The maximum shift of a host atom, outward shift of the neighbours and defect formation energy of point defects in crystals that contain palladium

Here we collect 11 point defects in crystals that contain palladium and list their maximum shift of a host atom, outward shift of the neighbours and defect formation energy. All values were calculated with PBE, using CP2K.

```
crystal,crystal structure,defect,max. shift of a host atom (Å),mean outward shift of neighbours (Å),defect formation energy (eV)
PdRuSi4,R-3m,"Ru vacancy, cell of 23 atoms",0.59,-0.18,2.3
PdPtS4,–,"Pd vacancy, sheet, cell of 35 atoms",0.63,-0.16,3.0
PdPtBiSb,P3m1,"Pt-on-Bi antisite, cell of 36 atoms",0.20,-0.14,1.0
PdAs2,Pa-3,"Pd vacancy, cell of 23 atoms",0.14,-0.12,2.4
BaPd2,cubic Laves,"Ba vacancy, cell of 23 atoms",0.49,-0.07,-0.3
SrPd2,cubic Laves,"Sr vacancy, cell of 23 atoms",0.49,-0.06,-0.3
InPd5As,P4/mmm,"In vacancy, cell of 27 atoms",0.05,-0.03,3.3
PdIrGe,P4/nmm,"Pd-on-Ir antisite, cell of 24 atoms",0.22,-0.03,-0.9
Pd2PbAs2,P4/nmm,"Pb vacancy, cell of 29 atoms",0.09,-0.02,0.9
NiPdGe,P4/nmm,"Pd vacancy, cell of 23 atoms",0.10,-0.02,1.3
Pd6Si2Ge,P3,"Ge-on-Si antisite (site 2 of 2), cell of 27 atoms",0.06,0.04,0.6
```

- The largest outward shift of the neighbours in the table belongs to the Ge-on-Si antisite in Pd6Si2Ge, at 0.04 Å, and the smallest to the Ru vacancy in PdRuSi4, at -0.18 Å.
- As a rule, the crystals with a larger outward shift of the neighbours have a smaller maximum shift of a host atom, though the rule is not strict.
- A counterexample is the Sr vacancy in SrPd2, which has a larger outward shift of the neighbours than the Pt-on-Bi antisite in PdPtBiSb (-0.06 Å against -0.14 Å) and still a maximum shift of a host atom that is larger (0.49 Å against 0.20 Å).
- The same thing happens for the Pd-on-Ir antisite in PdIrGe and the Pd vacancy in PdAs2. Although the Pd-on-Ir antisite in PdIrGe has the larger outward shift of the neighbours of the two (-0.03 Å compared with -0.12 Å), its maximum shift of a host atom (0.22 Å) is larger than that of the Pd vacancy in PdAs2 (0.14 Å).

The defects are neutral, and their energies are for atoms exchanged with the pure elements.